Maximum shift of a host atom, outward shift of the neighbours and defect formation energy of iridium vacancies in crystals that contain silicon from calculation

We report the maximum shift of a host atom, outward shift of the neighbours and defect formation energy of 13 iridium vacancies in crystals that contain silicon. Each value was calculated with PET-OMat-S, as implemented in UPET.

| crystal | crystal structure | defect | max. shift of a host atom (Å) | mean outward shift of neighbours (Å) | defect formation energy (eV) |
|---|---|---|---|---|---|
| TiIrSi2 | Pmc2_1 | Ir vacancy, cell of 31 atoms | 1.05 | -0.1 | 1.373 |
| Ti2PdIrSi4 | Pm | Ir vacancy, cell of 31 atoms | 0.87 | -0.1 | 1.646 |
| ZnIr2Si2 | P-3m1 | Ir vacancy, cell of 29 atoms | 0.43 | -0.1 | 1.368 |
| CoIrSi2 | P2_1 | Ir vacancy, cell of 31 atoms | 0.25 | -0.1 | 1.162 |
| Zr2PtIr3Si4 | P-4m2 | Ir vacancy (5-fold site), cell of 39 atoms | 0.22 | -0.2 | 2.522 |
| LaIrSi3 | I4mm | Ir vacancy, cell of 24 atoms | 0.20 | -0.1 | 3.893 |
| TiIrSi | Pnma | Ir vacancy, cell of 23 atoms | 0.16 | -0.1 | 2.897 |
| PtIrSi2 | P2_1/m | Ir vacancy, cell of 31 atoms | 0.15 | -0.1 | 2.352 |
| La2CuIr4Si3 | P-4m2 | Ir vacancy (site 2 of 3), cell of 29 atoms | 0.13 | 0.0 | 2.597 |
| NiIrSi2 | Pmm2 | Ir vacancy, cell of 31 atoms | 0.09 | -0.1 | 2.105 |
| ThIr2Si2 | P4/nmm | Ir vacancy (4-fold site), cell of 29 atoms | 0.08 | 0.0 | 2.607 |
| CoIrSi4 | P4/mmm | Ir vacancy, cell of 23 atoms | 0.06 | -0.1 | 3.009 |
| Sc4Ir7Si6 | Im-3m | Ir vacancy (6-fold site), cell of 33 atoms | 0.05 | 0.1 | 4.978 |

- A higher defect formation energy is, in most cases, accompanied by a smaller maximum shift of a host atom.
- The trend does not hold for the Ir vacancy in LaIrSi3 and the Ir vacancy in NiIrSi2. Although the defect formation energy of the Ir vacancy in LaIrSi3 is higher (3.893 eV compared with 2.105 eV), its maximum shift of a host atom is larger, at 0.20 Å against 0.09 Å.
- The Ir vacancy in TiIrSi2 and the Ir vacancy in ZnIr2Si2 have nearly the same defect formation energy (1.373 eV and 1.368 eV) but clearly different values of the maximum shift of a host atom (1.05 Å and 0.43 Å).

All defects are treated as neutral, with energies given for atoms exchanged with the pure elements.